Elastic constant C13 and longitudinal speed of sound for a set of crystals of space group R3m

For 12 crystals of space group R3m, the elastic constant C13 and longitudinal speed of sound were calculated with PET-OMAD-S, using UPET, and are collected in the table below. Note on the mass column: these values follow from the formulas and are not calculated results.

```
crystal      C13 (GPa)  mean atomic mass (u)  longitudinal speed of sound (km/s)
TaVMoC2         188.24                 70.37                                6.23
ZnHgTeSe         34.55                118.14                                3.14
Al5B2As7         42.46                 48.64                                5.77
NaMoSO           57.58                 41.75                                5.61
Ca4In4Sb3As      23.12                 88.32                                3.93
Mg5Te3Se2        26.31                 66.23                                3.78
AlCuAg           82.74                 66.13                                4.77
Nb2Ge3C5        111.01                 46.38                                6.86
ZnIn4P4S         36.86                 68.06                                4.75
Si3Ge11          33.66                 63.08                                5.14
AlGa3InP5        40.31                 50.58                                5.70
Ga2In2Sb3P       30.22                 95.67                                3.72
```

- No crystal in the table has a longitudinal speed of sound above that of Nb2Ge3C5, which is 6.86 km/s, and none has one below that of ZnHgTeSe, which is 3.14 km/s.
- There is a general trend in the table. When the elastic constant C13 is higher, the longitudinal speed of sound is in most cases higher as well.
- Not every pair follows the tendency. ZnHgTeSe has the higher elastic constant C13 (34.55 GPa, compared with 23.12 GPa for Ca4In4Sb3As), yet its longitudinal speed of sound is lower (3.14 km/s, compared with 3.93 km/s).